# Outward shift of the neighbours and defect formation energy for a set of point defects in crystals that contain bismuth: calculated values

The table below lists the outward shift of the neighbours and defect formation energy of 13 point defects in crystals that contain bismuth, calculated with PBE in VASP.

```
crystal        crystal structure                                                              defect  mean outward shift of neighbours (Å)  defect formation energy (eV)
La2BiO2                   I4/mmm                                        La vacancy, cell of 24 atoms                                 0.183                           6.5
ScBi2SbTe4Se2                  –   Te vacancy (next to 3 Bi, 2 Sb and 1 Sc), sheet, cell of 19 atoms                                -0.095                           1.9
RuBiO3                       R3c                                 Ru-on-Bi antisite, cell of 30 atoms                                -0.186                           1.9
BiSbTe2S                       –                                 Sb vacancy, sheet, cell of 19 atoms                                 0.331                           1.6
Fe2BiSbO6                     R3                   Sb-on-Fe antisite (6-fold site), cell of 30 atoms                                -0.005                           1.2
Ga3BiP2                    I-4m2                 Ga vacancy (next to 2 Bi and 2 P), cell of 29 atoms                                -0.284                           0.8
SnBiSbTe4                      –                          Bi-on-Sn antisite, sheet, cell of 28 atoms                                 0.014                           0.7
TlBi2                     P6/mmm                                 Bi-on-Tl antisite, cell of 36 atoms                                -0.016                           0.6
Bi3SbTe4SeS                    –  Sb-on-Bi antisite (next to 1 Se and 5 Te), sheet, cell of 20 atoms                                -0.036                           0.2
BiSbO4                      C2/c                                 Sb-on-Bi antisite, cell of 36 atoms                                -0.023                           0.0
BiSbTe2Se                      –                          Bi-on-Sb antisite, sheet, cell of 20 atoms                                 0.047                          -0.3
YRuBi               half-Heusler                                 Bi-on-Ru antisite, cell of 24 atoms                                 0.273                          -0.6
LaBiI6                         –                          La-on-Bi antisite, sheet, cell of 32 atoms                                 0.064                          -4.3
```

The defect formation energy ranges from -4.3 eV for the La-on-Bi antisite in LaBiI6 to 6.5 eV for the La vacancy in La2BiO2. The outward shift of the neighbours and the defect formation energy do not appear to be related in any systematic way here. Averaged over the 4 crystals that contain oxygen, the defect formation energy is 2.4 eV. For the others, the average is 0.1 eV.

Only neutral defects are considered, and the energies refer to exchange of atoms with the pure elements.